Calculations with PBEsol in the unnamed plane-wave code were carried out for 6 crystals of two elements, and the resulting product of resistivity and mean free path, maximum zone-centre phonon frequency without LO shift and minimum optical phonon frequency are collected below. The mean atomic mass follows directly from the formula of each crystal and is not a calculated result.

```json
[
  {"crystal": "Ir2Sb", "structure": "antifluorite", "mean atomic mass (u)": 168.73, "resistivity × mean free path (×10⁻¹⁶ Ω m²)": 10.55, "max. phonon at Γ, no LO shift (cm⁻¹)": 228, "min. optical phonon at Γ (cm⁻¹)": 154.0},
  {"crystal": "Pd2W", "structure": "I4/mmm", "mean atomic mass (u)": 132.23, "resistivity × mean free path (×10⁻¹⁶ Ω m²)": 33.11, "max. phonon at Γ, no LO shift (cm⁻¹)": 219, "min. optical phonon at Γ (cm⁻¹)": 110.1},
  {"crystal": "V2W", "structure": "cubic Laves", "mean atomic mass (u)": 95.24, "resistivity × mean free path (×10⁻¹⁶ Ω m²)": 11.88, "max. phonon at Γ, no LO shift (cm⁻¹)": 459, "min. optical phonon at Γ (cm⁻¹)": 150.7},
  {"crystal": "NiRh2", "structure": "Immm", "mean atomic mass (u)": 88.17, "resistivity × mean free path (×10⁻¹⁶ Ω m²)": 4.90, "max. phonon at Γ, no LO shift (cm⁻¹)": 234, "min. optical phonon at Γ (cm⁻¹)": 160.0},
  {"crystal": "NaAg2", "structure": "cubic Laves", "mean atomic mass (u)": 79.58, "resistivity × mean free path (×10⁻¹⁶ Ω m²)": 13.69, "max. phonon at Γ, no LO shift (cm⁻¹)": 222, "min. optical phonon at Γ (cm⁻¹)": 63.5},
  {"crystal": "BaMg4", "structure": "I4/mmm", "mean atomic mass (u)": 46.91, "resistivity × mean free path (×10⁻¹⁶ Ω m²)": 12.61, "max. phonon at Γ, no LO shift (cm⁻¹)": 230, "min. optical phonon at Γ (cm⁻¹)": 83.0}
]
```

On the whole, the minimum optical phonon frequency is lower where the product of resistivity and mean free path is larger, although the tendency is not strict. An exception is seen for Pd2W and NaAg2: Pd2W has the larger product of resistivity and mean free path of the two (33.11 ×10⁻¹⁶ Ω m² against 13.69 ×10⁻¹⁶ Ω m²), yet its minimum optical phonon frequency is higher (110.1 cm⁻¹ against 63.5 cm⁻¹). Values of the product of resistivity and mean free path range from 4.90 ×10⁻¹⁶ Ω m² for NiRh2 to 33.11 ×10⁻¹⁶ Ω m² for Pd2W.